### Crystals of space group R3m compared by band gaps

Below you'll find band gaps for 7 crystals of space group R3m. These are calculated values (RPBE, run in Quantum ESPRESSO). The structures themselves come from an earlier relaxation with PBE+D3(BJ), not with the method used here. The mean atomic mass isn't a calculated result. It follows directly from the formula.

| crystal | band gap (eV) | mean atomic mass (u) |
|---|---|---|
| InTe | 0.29 | 121.2 |
| In2TeSe | 0.16 | 109.1 |
| Al2TeSe | 0.93 | 65.1 |
| CaMgPI | 1.91 | 55.6 |
| MoS2 | 0.80 | 53.4 |
| CaMgPBr | 1.97 | 43.8 |
| CaMgPCl | 1.99 | 32.7 |

The band gap and the mean atomic mass tend to move in opposite directions here. Where the band gap is larger, the mean atomic mass is usually lower. A case that breaks the pattern is InTe. Its band gap is larger than that of In2TeSe (0.29 eV vs. 0.16 eV), and still its mean atomic mass is higher, 121.2 u against 109.1 u for In2TeSe.

For the 3 crystals that contain calcium, the mean band gap is 1.96 eV. For all the others it is 0.55 eV. The series CaMgPCl 1.99 eV, CaMgPBr 1.97 eV, CaMgPI 1.91 eV swaps one element for the next one down its group, and each swap lowers the band gap. The band gap ranges from 0.16 eV for In2TeSe up to 1.99 eV for CaMgPCl.

One caveat: these calculations say nothing about whether every crystal here can be made, and some are purely hypothetical.